The density and volume per atom given here for 10 crystals of space group Pmmm that contain nitrogen came from PBE calculations run in VASP. Mean atomic masses were taken from the formulas, not from the calculations.

| crystal | density (g/cm³) | mean atomic mass (u) | volume per atom (Å³) |
|---|---|---|---|
| Ta2AlC2N | 9.9 | 71.15 | 11.88 |
| Y5AlN6 | 5.6 | 46.30 | 13.85 |
| Al2InN3 | 4.2 | 35.13 | 13.92 |
| ScAlN2 | 2.4 | 24.99 | 17.20 |
| ZnGe2N | 5.3 | 56.16 | 17.67 |
| Zn2SnN2 | 4.8 | 55.50 | 19.24 |
| GaN | 5.7 | 41.87 | 12.19 |
| AlSiN | 2.3 | 23.02 | 16.41 |
| Ga2PN | 4.8 | 46.11 | 16.03 |
| ZrTa3N4 | 12.9 | 86.26 | 11.10 |

At the two ends of the range of volume per atom stood Zn2SnN2 with 19.24 Å³ and ZrTa3N4 with 11.10 Å³. Where the volume per atom was larger, the density was mostly lower. ZnGe2N and Al2InN3 did not fit this. The volume per atom of ZnGe2N was larger (17.67 Å³ against 13.92 Å³), but its density, 5.3 g/cm³, was higher than the 4.2 g/cm³ of Al2InN3. Although the atoms of ZnGe2N take up more room than those of Al2InN3, ZnGe2N has the higher density. This is because its mean atomic mass, 56.16 u, exceeds that of Al2InN3, 35.13 u, by enough to outweigh the larger volume.